Listed here are 14 crystals of space group Amm2 with their formation energy and bulk modulus. These are calculated values, obtained with PET-OMat-S in UPET 0.3.1, not measurements.

| crystal | formation energy (eV/atom) | bulk modulus (GPa) |
|---|---|---|
| Ta2WMoN4 | −0.78 | 350.0 |
| TiNbAl3NiRu4 | −0.60 | 195.3 |
| La2AlSi | −0.58 | 52.1 |
| TiAl2CoNi2 | −0.46 | 157.1 |
| K4Li2AsP | −0.43 | 16.5 |
| Cd3CoSe3S | −0.42 | 47.8 |
| Fe5CoB6 | −0.37 | 256.0 |
| Al2GaIn5P8 | −0.34 | 66.0 |
| Mn3FeCo4B4 | −0.31 | 207.4 |
| AlGa7Au4 | −0.27 | 74.0 |
| CoPd3Ge2 | −0.13 | 130.5 |
| In4Sb3P | −0.11 | 40.9 |
| Mn3Ru3Ge2 | −0.04 | 148.7 |
| Fe5Co3NiPt | −0.03 | 155.4 |

Sorting the table by the formation energy leaves the bulk modulus without any clear pattern.